Minimum direct gap and density across crystals that contain arsenic

In this section we look at 18 crystals that contain arsenic, whose minimum direct gap and density were calculated with vdW-DF-cx in SIESTA 5.4.2 and are given in the table below.

| crystal | structure | minimum direct gap (eV) | density (g/cm³) |
|---|---|---|---|
| Al6AsP5 | R3 | 2.257 | 2.5 |
| Ca3SbAs | Pmm2 | 0.820 | 3.0 |
| Al2AsP | R3m | 2.184 | 3.0 |
| MgSiAs2 | Pna2_1 | 1.615 | 3.5 |
| Al3SbAs2 | I-4m2 | 1.196 | 3.8 |
| Ga6AsP5 | R3 | 1.178 | 4.2 |
| GaAlAs2 | R3m | 0.760 | 4.3 |
| Zn2Si2As3P | C2 | 1.223 | 4.3 |
| Y2AsPO8 | I-4m2 | 3.897 | 4.5 |
| AlGa2As3 | I-4m2 | 0.716 | 4.6 |
| AlGa2SbAs2 | Cm | 0.424 | 4.8 |
| Cd2Ge2AsP3 | C2 | 0.362 | 4.8 |
| In5AsP4 | R3m | 0.185 | 4.8 |
| B4SbAs2P | R3m | 1.391 | 4.9 |
| CdSiAs2 | I-42d | 0.500 | 4.9 |
| Mg4CdHgAs4 | Pm | 0.220 | 5.4 |
| BaZnAsF | P4/nmm | 0.377 | 5.9 |
| Tl3AsS3 | R3m | 0.670 | 7.1 |

Of the crystals in the table, Tl3AsS3 has the highest density, 7.1 g/cm³, and Al6AsP5 the lowest, 2.5 g/cm³. In most cases, a crystal with a higher density has a smaller minimum direct gap, though this should be read as a tendency rather than a strict rule. Looking closely, Y2AsPO8 and Ca3SbAs do not fit the pattern. The density is 4.5 g/cm³ for Y2AsPO8 and 3.0 g/cm³ for Ca3SbAs, while the minimum direct gap is 3.897 eV for Y2AsPO8 and 0.820 eV for Ca3SbAs, so the minimum direct gap of Y2AsPO8 is larger. Another case of this kind is Tl3AsS3 set beside In5AsP4: the density of Tl3AsS3 is higher (7.1 g/cm³ versus 4.8 g/cm³), whereas its minimum direct gap is larger, 0.670 eV against 0.185 eV for In5AsP4.